Runs with PBEsol in VASP give the substitution energy and distance to the site's neighbours of 7 carbon-doped crystals shown below.

```
crystal	crystal structure	defect	substitution energy (eV)	mean distance to neighbours (Å)
MgCuAs	P4/nmm	C-doped, cell of 24 atoms	3.161	2.43
Sc3InN4	Pmmm	C-doped, cell of 32 atoms	3.615	2.30
Sc3InB	Pm-3m	C-doped, cell of 35 atoms	-1.457	2.26
TaN	NiAs type	C-doped, −1.5% biaxial strain in the (0001) plane, cell of 36 atoms	1.728	2.21
AlN	wurtzite	C-doped, +0.75% biaxial strain in the (0001) plane, cell of 36 atoms	5.085	1.96
KCu4S3	P4/mmm	C-doped, cell of 32 atoms	4.153	1.89
Mg3VN3	Cmcm	C-doped, cell of 28 atoms	3.132	1.81
```

- The distance to the site's neighbours is largest for C-doped MgCuAs, at 2.43 Å, and smallest for C-doped Mg3VN3, at 1.81 Å.
- In this set, distances to the site's neighbours do not follow substitution energies in any clear way.
- The distance to the site's neighbours of C-doped MgCuAs, 2.43 Å, differs clearly from that of C-doped Mg3VN3, 1.81 Å, although their substitution energies are close (3.161 eV and 3.132 eV).

These are neutral defects. Their energies count atoms as exchanged with the pure elements.